**Density, volume per atom and band gap of crystals that contain scandium**

The following table gives calculated values of density, volume per atom and band gap for 15 crystals that contain scandium. All calculations used optB86b-vdW and were run in VASP 6.6.1.

| crystal | density (g/cm³) | volume per atom (Å³) | band gap (eV) |
|---|---|---|---|
| ScAlN2 (P4/mmm) | 4.124 | 10.062 | 0.70 |
| ScGaN2 (R-3m) | 5.671 | 10.446 | 1.45 |
| Sc3AlN4 (R-3m) | 4.264 | 10.605 | 0.23 |
| Y2Sc5AlN8 (C222) | 4.724 | 11.899 | 0.19 |
| Sc3In2N5 (I4/mmm) | 6.042 | 11.944 | 0.34 |
| ScAlN2 (P-4m2) | 3.337 | 12.435 | 2.14 |
| ScSi3 (Cu3Au type) | 3.449 | 15.555 | 0.00 |
| ScCu (CsCl type) | 5.342 | 16.863 | 0.00 |
| ScGa3 (Cu3Au type) | 6.200 | 17.015 | 0.00 |
| ScAl3 (Cu3Au type) | 3.054 | 17.111 | 0.00 |
| ScPt (CsCl type) | 11.292 | 17.649 | 0.00 |
| ScAu2 (I4/mmm) | 13.343 | 18.207 | 0.00 |
| ScAl (CsCl type) | 3.151 | 18.952 | 0.00 |
| ScPb2PS6 (Fm-3m) | 5.410 | 20.953 | 0.00 |
| ScCd (CsCl type) | 6.071 | 21.522 | 0.00 |

Of all entries, ScCd has the largest volume per atom (21.522 Å³) and ScAlN2 (P4/mmm) the smallest (10.062 Å³). A larger band gap mostly goes with a smaller volume per atom in this table. The trend does not hold for every pair. ScAlN2 (P-4m2) has the larger band gap (2.14 eV against 0.23 eV), yet its volume per atom is larger than that of Sc3AlN4 (12.435 Å³ against 10.605 Å³). Split the table into the 6 crystals that contain nitrogen and the rest. The mean volume per atom is 11.232 Å³ for the first group and 18.203 Å³ for the second.